The effective hole mass and maximum zone-centre phonon frequency without LO shift were calculated for 13 crystals of space group C2/c. The method is r2SCAN. The program is the unnamed code.

| crystal | hole mass (mₑ) | max. phonon at Γ, no LO shift (cm⁻¹) |
|---|---|---|
| CaZnSi2O6 | 2.4 | 1050.9 |
| ThTi2O6 | 2.4 | 733.4 |
| CaCdSi2O6 | 2.2 | 1065.5 |
| YTaO4 | 1.9 | 820.4 |
| YNbO4 | 1.8 | 810.9 |
| Sr3Si2P4 | 1.3 | 498.4 |
| VAg3O4 | 1.3 | 817.7 |
| Ca2In2O5 | 0.8 | 763.3 |
| Nb2S5 | 0.6 | 464.1 |
| Ta2S5 | 0.4 | 462.3 |
| AgBiO2 | 0.4 | 417.6 |
| Sr3Si2As4 | 0.4 | 470.9 |
| Sr3Si2Sb4 | 0.3 | 434.7 |

Consider Sr3Si2P4 1.3 mₑ, Sr3Si2As4 0.4 mₑ, Sr3Si2Sb4 0.3 mₑ. One element goes down a group from each crystal to the next. The effective hole mass falls every time. The maximum zone-centre phonon frequency without LO shift and the effective hole mass tend to rise together. A higher maximum zone-centre phonon frequency without LO shift mostly goes with a larger effective hole mass.

One exception is VAg3O4. It has a higher maximum zone-centre phonon frequency without LO shift than ThTi2O6 (817.7 cm⁻¹ against 733.4 cm⁻¹), but a smaller effective hole mass (1.3 mₑ against 2.4 mₑ). Split the table into the 8 crystals that contain oxygen and the rest. The mean effective hole mass is 1.6 mₑ for the first group and 0.6 mₑ for the second.